Formation energy and maximum zone-centre phonon frequency without LO shift for a set of crystals of space group C2

Here you find 17 crystals of space group C2 with their formation energy and maximum zone-centre phonon frequency without LO shift, all calculated with MACE-MPA-0 using MACE 0.3.16.

| crystal | formation energy (eV/atom) | max. phonon at Γ, no LO shift (cm⁻¹) |
|---|---|---|
| SrAg4SnO4 | -0.99 | 439 |
| Al2Au2SeS3 | -0.58 | 389 |
| Al8Cu3Ru | -0.27 | 336 |
| VZnAs | -0.06 | 230 |
| TiSi2CO8 | -2.44 | 1087 |
| CdSi2GeO7 | -2.28 | 993 |
| Al2B3Sb5 | 0.25 | 432 |
| TiSiO4 | -3.05 | 1099 |
| CoNiCu | 0.09 | 256 |
| Hf2GeO6 | -2.90 | 866 |
| Li4SiCO6 | -2.15 | 1352 |
| CoPd5C2 | 0.24 | 442 |
| HfNbSi2Ge2 | -0.43 | 309 |
| AuBiP2O7 | -1.80 | 1019 |
| Al2In4Sb3As3 | -0.21 | 315 |
| ZnAu2SiSe2S2 | -0.30 | 398 |
| ZnSi2SnO7 | -2.37 | 1094 |

- As a rule, where the formation energy is higher, the maximum zone-centre phonon frequency without LO shift is lower.
- Not every pair fits. The maximum zone-centre phonon frequency without LO shift of CoPd5C2 is higher than that of HfNbSi2Ge2 (442 cm⁻¹ against 309 cm⁻¹), although the formation energy of CoPd5C2 is higher (0.24 eV/atom against -0.43 eV/atom).
- No crystal in the table has a formation energy above that of Al2B3Sb5 (0.25 eV/atom) or below that of TiSiO4 (-3.05 eV/atom).